Table of mean nearest-neighbour distance, band gap, density and density of states near the Fermi level for crystals that contain hydrogen

This table gives calculated values of the mean nearest-neighbour distance, band gap, density and density of states near the Fermi level for 12 crystals that contain hydrogen, obtained with PBEsol in VASP.

| crystal | structure | mean nearest-neighbour distance (Å) | band gap (eV) | density (g/cm³) | DOS within 0.2 eV of the Fermi level (states/eV per atom) |
|---|---|---|---|---|---|
| PdH | rock salt | 2.04 | 0.000 | 10.57 | 0.23 |
| InBiH6 | Fm-3m | 1.95 | 0.000 | 4.29 | 0.11 |
| NbH | I4/mmm | 1.95 | 0.000 | 7.93 | 0.53 |
| AlFe3H | Pm-3m | 1.97 | 0.000 | 6.75 | 0.74 |
| BaSiBH | P3m1 | 1.79 | 0.000 | 4.72 | 0.10 |
| LiAgH2O2 | Pm | 1.36 | 0.000 | 4.05 | 0.04 |
| LiAg3Sn2H4 | C2 | 1.81 | 0.000 | 6.72 | 0.21 |
| AcH2 | fluorite | 2.53 | 0.000 | 7.64 | 0.30 |
| LiAg3Pt2H4 | C2 | 1.79 | 0.000 | 10.88 | 0.13 |
| LiZnH2 | P4/mmm | 1.91 | 0.000 | 3.45 | 0.16 |
| CaNiGeH | P4/nmm | 2.30 | 0.000 | 4.86 | 0.36 |
| BaGa2H2 | P-3m1 | 1.88 | 0.000 | 5.57 | 0.05 |

There is a general tendency for the mean nearest-neighbour distance to be larger where the density of states near the Fermi level is higher. AlFe3H and AcH2 run against this tendency. Although the density of states near the Fermi level of AlFe3H is higher, 0.74 states/eV per atom as against 0.30 states/eV per atom, its mean nearest-neighbour distance (1.97 Å) is smaller than that of AcH2 (2.53 Å). The tendency is also broken by LiAg3Sn2H4 and InBiH6. Although the density of states near the Fermi level of LiAg3Sn2H4 is higher, at 0.21 states/eV per atom against 0.11 states/eV per atom, its mean nearest-neighbour distance of 1.81 Å is smaller than the 1.95 Å of InBiH6.